**Shear modulus, Poisson's ratio and Debye temperature of crystals of three elements**

Calculations with SevenNet-l3i5 in SevenNet gave the shear modulus, Poisson's ratio and Debye temperature of the 7 crystals of three elements listed here.

<table>
<tr><th>crystal</th><th>structure</th><th>shear modulus (GPa)</th><th>Poisson's ratio</th><th>elastic Debye temperature (K)</th></tr>
<tr><td>HfTaW4</td><td>F-43m</td><td>66.21</td><td>0.3747</td><td>254.2</td></tr>
<tr><td>Al3BiO6</td><td>Pm</td><td>28.33</td><td>0.3254</td><td>347.2</td></tr>
<tr><td>HfSi3S8</td><td>C2/m</td><td>36.91</td><td>0.2529</td><td>387.5</td></tr>
<tr><td>Sn5SeS4</td><td>C2/m</td><td>21.92</td><td>0.3270</td><td>232.4</td></tr>
<tr><td>PNO</td><td>I2_12_12_1</td><td>51.73</td><td>0.1040</td><td>617.5</td></tr>
<tr><td>Ga2In3Sb5</td><td>C2</td><td>14.44</td><td>0.3138</td><td>168.9</td></tr>
<tr><td>MgMn2B2</td><td>Cmmm</td><td>82.95</td><td>0.2269</td><td>613.1</td></tr>
</table>

As a tendency, the Poisson's ratio was lower for crystals with a higher Debye temperature. HfTaW4 was an exception when compared with Ga2In3Sb5. Its Debye temperature was higher, 254.2 K against 168.9 K, and yet its Poisson's ratio was higher, 0.3747 against 0.3138. HfTaW4 had the highest Poisson's ratio in the table (0.3747), and PNO had the lowest Poisson's ratio (0.1040).